# Sheets that contain selenium and their minimum direct gap and mean nearest-neighbour distance

The table holds calculated minimum direct gap and mean nearest-neighbour distance. It covers 11 sheets that contain selenium. The calculations used LDA in CP2K.

| crystal | form | minimum direct gap (eV) | mean nearest-neighbour distance (Å) |
|---|---|---|---|
| GaInTeSe | 4 layers | 0.276 | 2.60 |
| GaSb3Te5Se | single layer | 0.541 | 2.81 |
| Sc3BiTe4Se2 | single layer | 0.564 | 2.79 |
| InSbTe2Se | 2 layers | 0.691 | 2.89 |
| SnBiSbSe4 | single layer | 0.797 | 2.85 |
| GaSbTeSe2 | single layer | 0.822 | 2.74 |
| GePb3Se4 | single layer | 0.907 | 2.73 |
| Sc2Bi2Te5Se | single layer | 1.034 | 2.84 |
| ScSb3Te5Se | single layer | 1.100 | 2.86 |
| ScAsTeSe2 | single layer | 1.265 | 2.69 |
| Sc2Sb2Te2SeS3 | single layer | 1.443 | 2.65 |

Sorting by minimum direct gap gives no clear order in the mean nearest-neighbour distance. Crystals that contain gallium: 3 entries, mean minimum direct gap 0.546 eV. All others: mean minimum direct gap 0.975 eV.